Screening calcium-doped crystals by substitution energy and distance to the site's neighbours

Here we give the substitution energy and distance to the site's neighbours for 15 calcium-doped crystals. These are calculated values, obtained with PBEsol in the unnamed plane-wave code.

| crystal | crystal structure | defect | substitution energy (eV) | mean distance to neighbours (Å) |
|---|---|---|---|---|
| Ga2O3 | C2/m | Ca-doped, cell of 30 atoms | 0.9 | 2.13 |
| IrO2 | P4_2/mnm | Ca-doped, cell of 24 atoms | −3.3 | 2.15 |
| NiO | R-3m | Ca-doped, cell of 28 atoms | −4.6 | 2.24 |
| LiO | P6_3/mmc | Ca-doped, cell of 72 atoms | 0.2 | 2.24 |
| ZrO2 | P2_1/c | Ca-doped, cell of 24 atoms | 6.5 | 2.32 |
| ScN | rock salt | Ca-doped, cell of 54 atoms | 3.5 | 2.34 |
| Y3Al2GaIn2N8 | Cm | Ca-doped, cell of 32 atoms | 2.2 | 2.37 |
| Sr3V2O8 | R-3m | Ca-doped, cell of 52 atoms | 0.4 | 2.47 |
| SrSiO3 | cubic perovskite | Ca-doped, cell of 40 atoms | −0.3 | 2.55 |
| LiLa2FeO6 | R-3 | Ca-doped, cell of 40 atoms | 3.7 | 2.60 |
| MgSe | wurtzite | Ca-doped, cell of 36 atoms | −0.9 | 2.78 |
| BaSrTi2O6 | Cm | Ca-doped, cell of 40 atoms | 0.2 | 2.78 |
| Sr2GeS4 | P2_1/m | Ca-doped, cell of 28 atoms | 0.4 | 2.95 |
| YMgAg | P-62m | Ca-doped, cell of 27 atoms | 0.1 | 3.27 |
| MgIn7 | Fm-3m | Ca-doped, cell of 32 atoms | −1.1 | 3.32 |

The distance to the site's neighbours ranges from 2.13 Å for Ca-doped Ga2O3 to 3.32 Å for Ca-doped MgIn7. Knowing the distance to the site's neighbours of a crystal in this set tells us little about its substitution energy.

Here the defects carry no charge, and the energies refer to atoms taken from or given to the pure elements.